Crystals that contain aluminium compared by mean nearest-neighbour distance, minimum direct gap and density

For this exercise we calculated the mean nearest-neighbour distance, minimum direct gap and density of 15 crystals that contain aluminium with TPSS, using VASP, and collected the results in the table. Unlike the other values, the mean atomic mass needs no calculation beyond the formula.

<table>
<tr><th>crystal</th><th>structure</th><th>mean atomic mass (u)</th><th>mean nearest-neighbour distance (Å)</th><th>minimum direct gap (eV)</th><th>density (g/cm³)</th></tr>
<tr><td>AlIn3N4</td><td>Cm</td><td>53</td><td>2.03</td><td>0.24</td><td>6.1</td></tr>
<tr><td>InAlN2</td><td>Pmc2_1</td><td>42</td><td>1.97</td><td>1.22</td><td>5.4</td></tr>
<tr><td>GaAlSb2</td><td>P-4m2</td><td>85</td><td>2.68</td><td>0.57</td><td>4.8</td></tr>
<tr><td>Al2InSb3</td><td>I-4m2</td><td>89</td><td>2.72</td><td>0.87</td><td>4.7</td></tr>
<tr><td>Al2InAs3</td><td>I-4m2</td><td>66</td><td>2.51</td><td>1.13</td><td>4.3</td></tr>
<tr><td>AlAs</td><td>wurtzite</td><td>51</td><td>2.47</td><td>1.95</td><td>3.6</td></tr>
<tr><td>AlB5N6</td><td>R3</td><td>14</td><td>1.60</td><td>5.66</td><td>3.4</td></tr>
<tr><td>Al5As4P</td><td>Cm</td><td>47</td><td>2.44</td><td>1.98</td><td>3.4</td></tr>
<tr><td>AlB3N4</td><td>P-43m</td><td>14</td><td>1.64</td><td>3.62</td><td>3.4</td></tr>
<tr><td>AlB2AsP2</td><td>P3m1</td><td>31</td><td>2.04</td><td>1.66</td><td>3.4</td></tr>
<tr><td>GaAlP2</td><td>R3m</td><td>40</td><td>2.37</td><td>1.95</td><td>3.2</td></tr>
<tr><td>Al3AsP2</td><td>Imm2</td><td>36</td><td>2.39</td><td>1.64</td><td>2.8</td></tr>
<tr><td>AlAsO4</td><td>I-4</td><td>28</td><td>1.71</td><td>4.53</td><td>2.7</td></tr>
<tr><td>AlBP2</td><td>R3m</td><td>25</td><td>2.09</td><td>1.63</td><td>2.6</td></tr>
<tr><td>AlPS4</td><td>I-4</td><td>31</td><td>2.10</td><td>2.80</td><td>2.2</td></tr>
</table>

Compare the mean atomic mass with the density: where one is higher, the other is usually higher too. The tendency does not hold for AlPS4 and AlB5N6. The mean atomic mass of AlPS4 is higher, 31 u against 14 u, but its density, 2.2 g/cm³, is lower than that of AlB5N6, 3.4 g/cm³.

Compared with AlB5N6, the crystal AlPS4 has heavier atoms but is still less dense. Its atoms take up more room, 23.339 Å³ against 6.673 Å³ per atom. With density equal to mean atomic mass divided by volume per atom, the larger volume explains the difference completely. A second exception is Al3AsP2 compared with AlB3N4: the mean atomic mass of Al3AsP2 is higher (36 u against 14 u), yet its density is lower (2.8 g/cm³ against 3.4 g/cm³). Although Al3AsP2 has the heavier atoms, it is less dense than AlB3N4. This is entirely due to the volume per atom, which is 21.499 Å³ for Al3AsP2 and 7.062 Å³ for AlB3N4. Density is mean atomic mass over volume per atom, so the extra room more than offsets the extra mass. No crystal in the table exceeds AlIn3N4 in density (6.1 g/cm³), and none falls below AlPS4 (2.2 g/cm³).